### Films that contain zirconium: mean nearest-neighbour distance, electron affinity, surface energy and minimum direct gap

I ran 6 films that contain zirconium through Quantum ESPRESSO 7.5 at the PBE level. The table gives their mean nearest-neighbour distance, electron affinity, surface energy and minimum direct gap.

| crystal | crystal structure | film | mean nearest-neighbour distance (Å) | electron affinity (eV) | surface energy (J/m²) | minimum direct gap (eV) |
|---|---|---|---|---|---|---|
| ZrHfO4(100) | P2_1 | 5.1 Å | 2.005 | 3.8 | 1.38 | 3.5 |
| Sr2ZrHfO6(001) | P2_1/c | 11.7 Å | 2.121 | 2.1 | 1.15 | 3.6 |
| ZrO2(100) | Pca2_1 | 8.0 Å | 2.017 | 3.4 | 1.07 | 3.7 |
| BaSrZr2O6(100) | I-42m | 5.9 Å | 2.119 | 1.4 | 0.85 | 3.6 |
| ZrTiPb2O6(010) | Amm2 | 16.1 Å | 2.031 | 2.8 | 0.61 | 2.6 |
| ZrTiO4(100) | Pmn2_1 | 3.9 Å | 1.848 | 3.4 | 0.37 | 4.2 |

- Sr2ZrHfO6(001) has the largest mean nearest-neighbour distance, at 2.121 Å. ZrTiO4(100) has the smallest, at 1.848 Å.
- Electron affinity and mean nearest-neighbour distance tend to go opposite ways. Where the electron affinity is larger, the mean nearest-neighbour distance is usually smaller.
- ZrTiO4(100) and ZrHfO4(100) are a counterexample. With 3.8 eV against 3.4 eV, ZrHfO4(100) has the larger electron affinity. But its mean nearest-neighbour distance is larger: 2.005 Å, against 1.848 Å for ZrTiO4(100).